Values of distance to the site's neighbours, change in volume per atom and substitution energy for 9 point defects in crystals that contain tin follow. They were calculated with SevenNet-0+D3(BJ) in SevenNet.

| crystal | crystal structure | defect | mean distance to neighbours (Å) | change in volume (%) | substitution energy (eV) |
|---|---|---|---|---|---|
| SnS2 | CdI2 type | Ga-doped, cell of 27 atoms | 2.4970 | -1.14 | 0.2 |
| Zn2HgSn3P6 | P-4m2 | Ga-doped, cell of 24 atoms | 2.3944 | -1.75 | -0.1 |
| SnSiO4 | Cmmm | Bi-doped, cell of 24 atoms | 2.1900 | 8.83 | 5.6 |
| SnO2 | Cmmm | Ga-doped, −2.4% biaxial strain in the (110) plane, cell of 24 atoms | 1.9974 | -0.34 | 0.9 |
| Sn3N4 | P31c | Ga-doped, cell of 28 atoms | 1.9422 | -1.37 | 0.2 |
| Sn2SeS3 | P3m1 | V-doped, cell of 36 atoms | 2.3910 | -2.52 | -1.0 |
| MoSnS4 | P-6m2 | P-doped, cell of 24 atoms | 2.4527 | -0.07 | 1.1 |
| Si2Ge2SnC | P3m1 | Bi-doped, cell of 24 atoms | 2.7065 | 2.36 | 1.1 |
| TiSnS4 | P3m1 | In-doped, cell of 24 atoms | 2.5859 | 0.38 | 0.3 |

A larger change in volume per atom tends to go with a higher substitution energy, with some exceptions. In-doped TiSnS4 is an exception: its change in volume per atom is larger than that of Ga-doped SnO2 (0.38 % against -0.34 %), yet its substitution energy is lower (0.3 eV against 0.9 eV). Of all entries, Bi-doped SnSiO4 has the highest substitution energy and V-doped Sn2SeS3 the lowest substitution energy, at 5.6 eV and -1.0 eV.